The table lists the change in volume per atom and distance to the site's neighbours of 10 point defects in crystals that contain gallium, all calculated with PBE+D3(BJ) in GPAW 26.7.0.

```
crystal      crystal structure                                                                defect  change in volume (%)  mean distance to neighbours (Å)
Ga2In2SeS3                P3m1                                            Br-doped, cell of 32 atoms                  0.96                           2.7839
GaTe                  P6_3/mmc                                            Ge-doped, cell of 32 atoms                  0.02                           2.6899
GaSe                  P6_3/mmc                    6.25% Bi, −0.8% biaxial strain in the (0001) plane                  2.34                           2.7527
GaInSeS                  P-6m2                                            Hg-doped, cell of 32 atoms                 −1.13                           2.7062
Ga3InTe4                  P3m1                                            Cd-doped, cell of 32 atoms                 −1.04                           2.7407
Ga4Se3S                   P3m1                      6.25% Zn, +2% biaxial strain in the (0001) plane                 −1.65                           2.3989
Ga2In2TeSe3               P3m1                        25% Ge, −3% biaxial strain in the (0001) plane                 −0.40                           2.7452
Ga4Te3S                   P3m1    Ge-doped, −2% biaxial strain in the (0001) plane, cell of 32 atoms                 −0.64                           2.6174
Ga3InSe4                  P3m1                        25% Sb, −1% biaxial strain in the (0001) plane                  3.49                           2.8963
GaInSe2                 P6_3mc  Sn-doped, −1.5% biaxial strain in the (0001) plane, cell of 32 atoms                 −0.11                           2.6944
```

- The change in volume per atom and the distance to the site's neighbours mostly rise together in this table.
- Ge-doped GaTe and Cd-doped Ga3InTe4 run against this trend: Ge-doped GaTe has the larger change in volume per atom (0.02 % against −1.04 %), yet its distance to the site's neighbours is smaller, 2.6899 Å against 2.7407 Å.
- We also find the reverse behaviour for Ge-doped Ga4Te3S and Hg-doped GaInSeS: the change in volume per atom of Ge-doped Ga4Te3S (−0.64 %) is larger than that of Hg-doped GaInSeS (−1.13 %), but the distance to the site's neighbours of Ge-doped Ga4Te3S (2.6174 Å) is smaller than that of Hg-doped GaInSeS (2.7062 Å).